## Band gap, ionisation energy and electron affinity of films with (11-20) faces

The table lists band gap, ionisation energy and electron affinity for 21 films with (11-20) faces. All values were calculated with HSE06@PBE in GPAW. Before these calculations, each structure was relaxed with PBEsol.

| crystal | crystal structure | film | band gap (eV) | ionisation energy (eV) | electron affinity (eV) |
|---|---|---|---|---|---|
| Y2O3(11-20) | P-3m1 | 3.6 Å | 4.245 | 5.753 | 1.508 |
| KLuF4(11-20) | R-3m | 5.8 Å | 8.811 | 10.546 | 1.735 |
| K4PdPt(11-20) | R-3m | 8.0 Å | 1.058 | 3.311 | 2.253 |
| CaPbS2(11-20) | R-3m | 8.1 Å | 2.551 | 4.839 | 2.287 |
| LiAlO2(11-20) | R-3m | 4.2 Å | 4.153 | 6.541 | 2.388 |
| GaAl3N4(11-20) | P3m1 | 7.8 Å | 3.685 | 6.551 | 2.866 |
| CdPbSeS(11-20) | R3m | 4.1 Å | 2.587 | 5.621 | 3.034 |
| Mg2AsI(11-20) | R3m | 6.6 Å | 2.086 | 5.358 | 3.272 |
| NaInSe2(11-20) | R-3m | 7.9 Å | 2.646 | 6.021 | 3.376 |
| MgSiN2(11-20) | R3m | 4.6 Å | 2.569 | 5.954 | 3.385 |
| Zn2SeS(11-20) | R3m | 5.8 Å | 3.139 | 6.540 | 3.401 |
| Zn2HgTe3(11-20) | P3m1 | 6.6 Å | 2.117 | 5.562 | 3.445 |
| MgCdS2(11-20) | – | 8 Å, S at the surface | 3.396 | 6.983 | 3.587 |
| ZnCdHgS3(11-20) | P3m1 | 4.0 Å | 2.913 | 6.580 | 3.667 |
| Pb2TeS(11-20) | P3m1 | 8.6 Å | 1.016 | 4.730 | 3.713 |
| MgZnO2(11-20) | R-3m | 4.5 Å | 1.944 | 5.670 | 3.726 |
| AlInP2(11-20) | P3m1 | 10.0 Å | 2.137 | 5.865 | 3.728 |
| KBrF6(11-20) | R-3 | 11.3 Å | 5.042 | 9.397 | 4.355 |
| GaInN2(11-20) | – | 8 Å, In at the surface | 1.678 | 6.129 | 4.450 |
| AlGaIn2O6(11-20) | R-3 | 5.3 Å | 3.097 | 7.625 | 4.528 |
| SrMoSnO6(11-20) | P312 | 5.3 Å | 3.470 | 8.336 | 4.866 |

Ionisation energy and band gap go together, as a rule. A higher ionisation energy mostly comes with a larger band gap. One exception is ZnCdHgS3(11-20). Its ionisation energy is higher than that of Y2O3(11-20), 6.580 eV against 5.753 eV. Yet its band gap is smaller, 2.913 eV against 4.245 eV. KLuF4(11-20) has the largest band gap in the table, 8.811 eV. Pb2TeS(11-20) has the smallest band gap, 1.016 eV.